Below are 10 crystals of space group C2/c. For each, the minimum optical phonon frequency and band gap were calculated. The calculations used r2SCAN in the unnamed code.

<table>
<tr><th>crystal</th><th>min. optical phonon at Γ (cm⁻¹)</th><th>band gap (eV)</th></tr>
<tr><td>Sn3TeSe2</td><td>−59</td><td>0.00</td></tr>
<tr><td>Nb2S5</td><td>60</td><td>0.57</td></tr>
<tr><td>Sr3Si2Sb4</td><td>39</td><td>0.77</td></tr>
<tr><td>Sc2AlN3</td><td>20</td><td>0.95</td></tr>
<tr><td>Sr3Si2P4</td><td>68</td><td>1.21</td></tr>
<tr><td>Sr3Si2As4</td><td>58</td><td>1.25</td></tr>
<tr><td>Sc2GaN3</td><td>60</td><td>1.35</td></tr>
<tr><td>Sc2InN3</td><td>136</td><td>1.76</td></tr>
<tr><td>AsO2</td><td>75</td><td>2.61</td></tr>
<tr><td>MgH2SO5</td><td>63</td><td>6.45</td></tr>
</table>

In most pairs of crystals, the one with the larger band gap also has the higher minimum optical phonon frequency. Check Sc2AlN3 and Nb2S5 for yourself. Sc2AlN3 has the larger band gap (0.95 eV, against 0.57 eV for Nb2S5), yet its minimum optical phonon frequency (20 cm⁻¹) is lower than that of Nb2S5 (60 cm⁻¹). The band gap is largest for MgH2SO5 and smallest for Sn3TeSe2. The values are 6.45 eV and 0.00 eV. Going down a group changes one element in Sc2AlN3 0.95 eV, Sc2GaN3 1.35 eV, Sc2InN3 1.76 eV. The band gap increases at each step.

A negative entry in the phonon table marks an imaginary frequency. Such a mode means the structure is unstable in this form.